This table collects 11 crystals that contain iridium. Their volume per atom and net spin moment per atom were calculated with the unnamed plane-wave code at the PBE level.

\begin{tabular}{lrr}
\hline
crystal & volume per atom (Å³) & net moment per atom (μB) \\
\hline
Mn2HgIr4Ge (R-3m) & 14.98 & 1.0 \\
Cs4PtIrF12 (P-3m1) & 20.36 & 0.1 \\
FeCuIr4Se8 (F-43m) & 20.40 & 0.3 \\
Co2NiCu3Ir2 (P2) & 12.39 & 0.6 \\
TbIrSi2 (Immm) & 17.88 & 1.5 \\
Al2CoIr (P2\_1) & 13.35 & 0.1 \\
CeIrSi3 (I4mm) & 17.64 & 0.1 \\
Co5Ir3Si8 (Cm) & 12.71 & 0.0 \\
CoIr3C (P4/mmm) & 12.67 & 0.4 \\
Sr2MgIrO6 (Fm-3m) & 12.57 & 0.2 \\
Co2Ir2C (P4/mmm) & 11.90 & 0.9 \\
\hline
\end{tabular}

The largest net spin moment per atom in this set belongs to TbIrSi2 (1.5 μB). The smallest belongs to Co5Ir3Si8 (0.0 μB). If you compare volume per atom with net spin moment per atom row by row, no consistent trend shows up. For TbIrSi2 and CeIrSi3 the volume per atom is almost the same (17.88 Å³ versus 17.64 Å³), yet the net spin moment per atom of TbIrSi2 is 1.5 μB and that of CeIrSi3 is 0.1 μB.